# Net spin moment per atom, formation energy and volume per atom in crystals of three elements from calculations

I calculated the net spin moment per atom, formation energy and volume per atom of 9 crystals of three elements with PBE+U. The program used was VASP 6.6.1. The results are collected in the table. The calculations did not produce the mean atomic mass. It was worked out from the formula.

```
crystal   structure  net moment per atom (μB)  formation energy (eV/atom)  volume per atom (Å³)  mean atomic mass (u)
Gd5Ga2P        Amm2                     4.756                       −0.66                 26.08                   120
Eu6Ag16C      Im-3m                     1.859                       −0.17                 22.53                   115
Gd2AlGe3       Pnma                     2.423                       −0.63                 21.82                    93
Gd2HfCu9       R-3m                     1.216                       −0.06                 16.37                    89
GdRu12C6       R-3m                     0.369                        0.33                 12.23                    76
EuAl3Ru      P4/mmm                     0.470                       −0.33                 18.84                    67
Cr3SnO7      P2_1/m                     0.676                       −1.96                 11.48                    35
Mn3SbF12      Im-3m                     0.875                       −2.80                 16.87                    32
Ca4V2O9      P6_3/m                     0.000                       −3.02                 13.23                    27
```

Crystals with a larger volume per atom tend to have a larger net spin moment per atom as well. This is a general trend and not a strict rule. Comparing EuAl3Ru and Gd2HfCu9 shows an exception. The volume per atom is larger for EuAl3Ru (18.84 Å³) than for Gd2HfCu9 (16.37 Å³). The net spin moment per atom, however, is smaller for EuAl3Ru (0.470 μB) than for Gd2HfCu9 (1.216 μB). The volume per atom ranges from 11.48 Å³ for Cr3SnO7 to 26.08 Å³ for Gd5Ga2P.